## Volume per atom and effective electron mass of crystals of space group F-43m

This entry lists 17 crystals of space group F-43m together with their volume per atom and effective electron mass, which I obtained from r2SCAN calculations in VASP. Calculations like these do not show whether all of these crystals can be made, and some of them exist only on paper.

| crystal | volume per atom (Å³) | electron mass (mₑ) |
|---|---|---|
| GeSnO4 | 24.7 | 0.32 |
| K2InBO4 | 15.9 | 0.41 |
| SnSiO4 | 22.1 | 0.51 |
| Cr4CdCoO8 | 11.0 | 1.81 |
| CsRbPdBr6 | 33.3 | 0.55 |
| LaTiAlPbO6 | 11.5 | 1.51 |
| BaSrHfSnO6 | 14.0 | 0.37 |
| LaTiAlSnO6 | 11.4 | 1.51 |
| SiGe5N8 | 9.6 | 0.36 |
| LaTiAlGeO6 | 11.1 | 0.44 |
| NaYCo4O8 | 10.5 | 1.03 |
| HgSO4 | 25.0 | 0.48 |
| NaSrHfNbO6 | 13.1 | 0.52 |
| BeMoO4 | 19.7 | 3.82 |
| Ti5SiN8 | 10.4 | 0.31 |
| SrCaHfSnO6 | 13.4 | 0.37 |
| ZnCdRh4O8 | 11.7 | 0.77 |

As far as I can tell, the effective electron mass and the volume per atom vary independently in this table. Of all entries, BeMoO4 comes out with the largest effective electron mass (3.82 mₑ), while Ti5SiN8 has the smallest (0.31 mₑ).